## Computed density, volume per atom and density of states near the Fermi level for crystals of four elements

For 10 crystals of four elements we calculated the density, volume per atom and density of states near the Fermi level with PBEsol, using VASP. The results are collected in the table below. Unlike the other columns, the mean atomic mass is obtained from the formula rather than from the calculations.

```
crystal            density (g/cm³)  volume per atom (Å³)  mean atomic mass (u)  DOS within 0.2 eV of the Fermi level (states/eV per atom)
CoCuAg2Sn2 (Immm)            9.222                17.275                 95.94                                                      0.640
ZrTiWC2 (R3m)                9.177                12.556                 69.39                                                      0.317
TaNbMoP3 (Amm2)              8.508                15.052                 77.12                                                      0.336
VFeCu2Sb2 (P4mm)             8.291                15.936                 79.57                                                      1.198
HfTi2C2N (P-3m1)             8.242                10.485                 52.04                                                      0.241
ZrHf2NbSi4 (Pmm2)            8.041                16.867                 81.68                                                      0.452
ZrPd3Si3Ge (Pm)              7.636                15.423                 70.92                                                      0.381
BiSbTe2S (Cm)                6.860                29.919                123.60                                                      0.124
SrZnCuGe2 (I-4m2)            6.415                18.732                 72.36                                                      0.234
Ti4CrAlN2 (P-6m2)            4.954                12.505                 37.31                                                      0.694
```

The mean atomic mass and the volume per atom broadly increase together across the table. This tendency is not without exceptions. VFeCu2Sb2 has a higher mean atomic mass than SrZnCuGe2 (79.57 u against 72.36 u), yet its volume per atom is smaller (15.936 Å³ against 18.732 Å³). BiSbTe2S shows the largest volume per atom (29.919 Å³) and HfTi2C2N the smallest (10.485 Å³). Crystals that contain titanium, of which there are 3, show a mean volume per atom of 11.849 Å³, against 18.458 Å³ for the rest of the table.